The table covers 7 crystals that contain aluminium. Its columns give the minimum optical phonon frequency and volume per atom, computed with r2SCAN in VASP. The mean atomic mass is not a calculated result. It follows directly from the formula.

```
crystal,mean atomic mass (u),min. optical phonon at Γ (cm⁻¹),volume per atom (Å³)
V2Al (I4/mmm),42.96,276.6,14.0
Sc3AlN4 (Cmmm),27.23,182.3,10.7
NbAl3 (I4/mmm),43.46,175.1,15.7
HfAlPd (half-Heusler),103.96,165.3,19.6
Al4CoIr (P4/mmm),59.85,129.8,15.8
Al3Sb2As (Imm2),66.56,71.3,27.2
AlIn2SbP2 (I-4m2),73.39,48.3,26.5
```

On the whole, a crystal with a higher minimum optical phonon frequency has a smaller volume per atom. This is a tendency, not a law. V2Al is an exception. Its minimum optical phonon frequency is higher than that of Sc3AlN4 (276.6 cm⁻¹ against 182.3 cm⁻¹). Yet its volume per atom is larger: 14.0 Å³ against 10.7 Å³. V2Al has the highest minimum optical phonon frequency in the table, at 276.6 cm⁻¹. AlIn2SbP2 has the lowest minimum optical phonon frequency, at 48.3 cm⁻¹.